The values of bulk modulus, band gap and Young's modulus shown here for 10 crystals that contain selenium come from PBEsol calculations carried out in the unnamed code.

| crystal | bulk modulus (GPa) | band gap (eV) | Young's modulus (GPa) |
|---|---|---|---|
| Li3TaSe3S (R3m) | 10 | 2.698 | 14 |
| Cd6SeS5 (P-4m2) | 60 | 0.860 | 47 |
| AlAgSiTe2Se2 (C2) | 36 | 1.454 | 49 |
| PdSe (P4_2/m) | 111 | 0.000 | 61 |
| Y2Se3 (Immm) | 45 | 1.122 | 63 |
| Cu3AsSeS3 (R3m) | 81 | 0.000 | 68 |
| ZnCu2SiSe2S2 (C2) | 82 | 0.811 | 89 |
| Cd2SeS (R-3m) | 77 | 0.000 | 89 |
| Ge2SnPbSe4 (P4/mmm) | 59 | 0.000 | 92 |
| AlWSe4 (C2/m) | 64 | 0.000 | 96 |

On the whole, crystals with a larger band gap have a lower Young's modulus, though the trend is not strict. Comparing ZnCu2SiSe2S2 and PdSe shows an exception. The band gap is larger for ZnCu2SiSe2S2 (0.811 eV) than for PdSe (0.000 eV). The Young's modulus, however, is higher for ZnCu2SiSe2S2 (89 GPa) than for PdSe (61 GPa). Calculations with PBEsol generally underestimate band gaps compared with measurement.